This table covers 7 crystals of space group C222 and gives density of states near the Fermi level, shear modulus and formation energy for each. The values come from PBEsol calculations run in the unnamed plane-wave code.

| crystal | DOS within 0.2 eV of the Fermi level (states/eV per atom) | shear modulus (GPa) | formation energy (eV/atom) |
|---|---|---|---|
| AuPdSn8 | 0.39 | 22.87 | -0.2152 |
| Zr2TaGe6 | 0.30 | 104.68 | -0.5337 |
| Ti2VSi4Ge2 | 0.35 | 128.92 | -0.5529 |
| Ti2MoSi4Ge2 | 0.30 | 133.60 | -0.5638 |
| Ti2TaSi4Ge2 | 0.30 | 131.69 | -0.5683 |
| Ti2NbSi4Ge2 | 0.31 | 129.51 | -0.5968 |
| TiTa2Si6 | 0.24 | 145.95 | -0.6283 |

TiTa2Si6 has the highest shear modulus in the table, 145.95 GPa. AuPdSn8 has the lowest shear modulus, 22.87 GPa. Sort the rows by shear modulus, and the formation energy mostly falls. Exceptions exist. Take Ti2MoSi4Ge2: its shear modulus, 133.60 GPa, is higher than that of Ti2NbSi4Ge2, 129.51 GPa. Yet its formation energy, -0.5638 eV/atom, is higher than that of Ti2NbSi4Ge2, -0.5968 eV/atom. Replacing one element by the next in its group gives Ti2VSi4Ge2 128.92 GPa, Ti2NbSi4Ge2 129.51 GPa, Ti2TaSi4Ge2 131.69 GPa. The shear modulus increases each time.